Here we look at 8 crystals that contain silver. For each one, the maximum zone-centre phonon frequency without LO shift and mean nearest-neighbour distance were computed with SevenNet-0, using SevenNet 0.13.0, and the results are collected in the table. These calculations do not settle whether all of the crystals can be made. Some of them have so far only been studied on paper.

| crystal | structure | max. phonon at Γ, no LO shift (cm⁻¹) | mean nearest-neighbour distance (Å) |
|---|---|---|---|
| NaAgO | P4/mmm | 527.3 | 2.2111 |
| NbAgWO6 | R3 | 938.5 | 1.9595 |
| AgPt | WC type | 185.6 | 2.8188 |
| Cu2AgAu | Pmm2 | 201.9 | 2.7064 |
| AlCuAgRh | F-43m | 228.7 | 2.6619 |
| LuMnAg2O4 | C2/m | 564.7 | 2.0598 |
| InAgAu2 | I-4m2 | 116.0 | 2.9656 |
| YTi2AgO6 | Pmn2_1 | 738.3 | 1.9881 |

Of all the crystals listed, InAgAu2 has the largest mean nearest-neighbour distance and NbAgWO6 the smallest mean nearest-neighbour distance, with 2.9656 Å and 1.9595 Å. Sort the crystals by maximum zone-centre phonon frequency without LO shift and then by mean nearest-neighbour distance, and the second order is exactly the first one reversed.